## Calculated surface energy, mean nearest-neighbour distance and band gap of films with (100) faces that contain sulfur

Ran 10 films with (100) faces that contain sulfur in CP2K with LDA. The table lists the resulting surface energy, mean nearest-neighbour distance and band gap.

| crystal | crystal structure | film | surface energy (J/m²) | mean nearest-neighbour distance (Å) | band gap (eV) |
|---|---|---|---|---|---|
| HgSO4(100) | Pmn2_1 | 9.8 Å | 0.478 | 1.61 | 1.3 |
| CaSO4(100) | Cmcm | 7.0 Å | 0.412 | 1.62 | 5.7 |
| CoSbS(100) | Pmn2_1 | 9.1 Å | 1.393 | 2.22 | 0.0 |
| Bi2SO2(100) | I4/mmm | 3.8 Å | 0.537 | 2.25 | 1.4 |
| TlNi2S2(100) | I4/mmm | 7.4 Å | 0.688 | 2.35 | 0.0 |
| GaInSeS(100) | Pmn2_1 | 5.8 Å | 0.718 | 2.36 | 0.6 |
| ZnCd4Se2S3(100) | Imm2 | 6.2 Å | 0.516 | 2.42 | 1.7 |
| Sc2GeS4(100) | I-4m2 | 7.8 Å | 0.557 | 2.44 | 0.5 |
| Sn2SeS(100) | Pmn2_1 | 6.2 Å | 0.557 | 2.52 | 0.7 |
| SnPb2S3(100) | Immm | 8.3 Å | 0.403 | 2.64 | 0.9 |

As band gap goes up, surface energy mostly goes down. A few rows do not fit. ZnCd4Se2S3(100) and SnPb2S3(100) go against this. Band gap: 1.7 eV for ZnCd4Se2S3(100), 0.9 eV for SnPb2S3(100). Surface energy: 0.516 J/m² for ZnCd4Se2S3(100), 0.403 J/m² for SnPb2S3(100). So ZnCd4Se2S3(100) has the larger band gap but the higher surface energy. Average band gap: 2.8 eV over the 3 crystals that contain oxygen, 0.6 eV over all others.